### Volume per atom and density of crystals that contain silicon

Here we have calculated the volume per atom and density for 11 crystals that contain silicon, using PET-OMAD-S as the method and UPET as the program, and collected the results in a table. One column needs no calculation at all: the mean atomic mass comes straight from the formula of each crystal.

| crystal | volume per atom (Å³) | mean atomic mass (u) | density (g/cm³) |
|---|---|---|---|
| NaZnSiHO4 (P2_12_12_1) | 11.57 | 22.7 | 3.3 |
| Si5SnN8 (I-4) | 10.47 | 26.5 | 4.2 |
| Si2GeSn (P3m1) | 23.90 | 61.9 | 4.3 |
| MgZn3Si4N8 (P1) | 10.37 | 27.8 | 4.5 |
| MgZr3Si4 (Imm2) | 17.35 | 51.3 | 4.9 |
| Co2NiSi6 (P-3m1) | 12.60 | 38.3 | 5.1 |
| SiGe6Sn (R3m) | 23.86 | 72.8 | 5.1 |
| SiGeSnN4 (I2_12_12_1) | 11.84 | 39.4 | 5.5 |
| Zn3In2Si3N8 (Pm) | 11.56 | 38.9 | 5.6 |
| YOs2Si2 (I4/mmm) | 16.40 | 105.1 | 10.6 |
| Hf4Ta5NbSi6 (P3) | 16.63 | 117.5 | 11.7 |

If we sort the table by density, Hf4Ta5NbSi6 comes out on top with 11.7 g/cm³, and NaZnSiHO4 sits at the bottom with 3.3 g/cm³. The density and the mean atomic mass generally go up together here: where the density is higher, the mean atomic mass is usually higher too. An exception can be found in Co2NiSi6 and Si2GeSn. With 5.1 g/cm³, Co2NiSi6 has a higher density than Si2GeSn with 4.3 g/cm³, yet its mean atomic mass (38.3 u) is lower than the mean atomic mass of Si2GeSn (61.9 u). The heavier atoms of Si2GeSn would, on their own, make it denser than Co2NiSi6. They are, however, spread over more space, 23.90 Å³ per atom compared with 12.60 Å³, and since density is mean atomic mass over volume per atom, this is why Si2GeSn ends up the less dense crystal.